The table below lists the band gap, effective electron mass, density and volume per atom of 11 crystals of three elements. All values were calculated with PBE in VASP 6.6.1. With PBE, calculated band gaps tend to be smaller than measured ones.

| crystal | structure | band gap (eV) | electron mass (mₑ) | density (g/cm³) | volume per atom (Å³) |
|---|---|---|---|---|---|
| In4GeO8 | C2/m | 0.90 | 0.212 | 5.991 | 14.07 |
| SrMg2Bi2 | P-3m1 | 0.41 | 0.032 | 5.630 | 32.69 |
| TiMn3O6 | R3 | 0.44 | 3.522 | 4.869 | 10.53 |
| ZnGeO3 | Ibam | 2.32 | 0.323 | 4.300 | 14.37 |
| AlIn4P5 | Imm2 | 0.84 | 0.074 | 4.227 | 25.18 |
| Al2GaN3 | Cm | 3.15 | 0.257 | 4.166 | 11.01 |
| Sc2Ge2O7 | C2/c | 4.16 | 0.590 | 4.084 | 12.83 |
| RbAlO2 | Fd-3m | 3.36 | 0.389 | 3.591 | 16.70 |
| Al7Sb4P3 | Imm2 | 0.73 | 0.220 | 3.526 | 25.86 |
| MgSiO3 | P2_1/c | 4.64 | 0.421 | 3.097 | 10.77 |
| MgSiN2 | Pna2_1 | 3.99 | 0.348 | 3.081 | 10.83 |

I found that a larger effective electron mass usually went together with a smaller volume per atom. This did not hold for RbAlO2 and Al2GaN3. The effective electron mass of RbAlO2 was larger, 0.389 mₑ against 0.257 mₑ, yet its volume per atom was larger, 16.70 Å³ against 11.01 Å³.